Values of mean nearest-neighbour distance, work function, density of states near the Fermi level and surface energy are given for 8 films with (10-10) faces that contain carbon. All were calculated with PBE in the unnamed plane-wave code.

```
crystal	crystal structure	film	mean nearest-neighbour distance (Å)	work function (eV)	DOS within 0.2 eV of the Fermi level (states/eV per atom)	surface energy (J/m²)
Ti3CN2(10-10)	P-3m1	7.9 Å	1.9851	3.89	0.41	2.94
TiTaAlC(10-10)	P-3m1	10.7 Å	2.2865	3.93	0.60	2.81
Nb2AlC(10-10)	P6_3/mmc	8.1 Å	2.2972	4.14	0.67	2.77
Zr3HfNb2C3N3(10-10)	P31m	4.8 Å	2.0805	3.51	0.57	2.74
HfNbAlC(10-10)	P-3m1	13.9 Å	2.3548	3.89	0.53	2.59
NbC(10-10)	NiAs type	16.2 Å	2.2119	3.53	0.48	2.50
Hf2InC(10-10)	P6_3/mmc	11.5 Å	2.4534	3.64	0.54	2.34
ScNbInC(10-10)	P6_3mc	8.4 Å	2.3885	3.51	0.77	2.03
```

A larger work function mostly goes with a higher surface energy in this set. The tendency does not hold in every case. Compare Hf2InC(10-10) and Zr3HfNb2C3N3(10-10): the former has the larger work function (3.64 eV against 3.51 eV), but its surface energy is lower (2.34 J/m² against 2.74 J/m²). The comparison of Nb2AlC(10-10) with Ti3CN2(10-10) is also not in line with the tendency: Nb2AlC(10-10) has the larger work function of the two (4.14 eV for Nb2AlC(10-10), 3.89 eV for Ti3CN2(10-10)), and nevertheless its surface energy is lower (2.77 J/m² for Nb2AlC(10-10), 2.94 J/m² for Ti3CN2(10-10)). Splitting the table into the 3 crystals that contain aluminium and the rest gives a mean work function of 3.99 eV for the first group and 3.62 eV for the second.